We calculated the band gaps of 12 crystals that contain oxygen with rev-vdW-DF2. The calculations used Quantum ESPRESSO. The table gives the results. Unlike the other columns, the mean atomic mass needs no calculation. The formula gives it. These calculations do not show whether all of these crystals can be made. Some exist only on paper.

| crystal | structure | mean atomic mass (u) | band gap (eV) |
|---|---|---|---|
| ZrWMoO8 | P3m1 | 45.4 | 3.225 |
| Sr2TaBiO6 | Pmm2 | 66.1 | 1.752 |
| GeSnO2 | Pmn2_1 | 55.8 | 1.590 |
| Si3SnO6 | R-3 | 29.9 | 1.036 |
| Au2TeO3 | Pma2 | 94.9 | 0.686 |
| Zn2GeO3 | P3m1 | 41.9 | 0.680 |
| ZnSnO2 | R-3m | 54.0 | 0.334 |
| MgZn2Sn3O6 | P4mm | 50.6 | 0.000 |
| HfCdGe2O5 | P3m1 | 57.4 | 0.000 |
| ZrCuGe2O5 | P3m1 | 42.2 | 0.000 |
| InGe2SbO5 | P3m1 | 51.3 | 0.000 |
| Mg2CuCl2O2 | I4/mmm | 30.7 | 0.000 |

The band gap of Au2TeO3 (0.686 eV) is close to that of Zn2GeO3 (0.680 eV). The mean atomic mass, however, is 94.9 u for Au2TeO3 and 41.9 u for Zn2GeO3. Here, knowing the band gap says little about the mean atomic mass.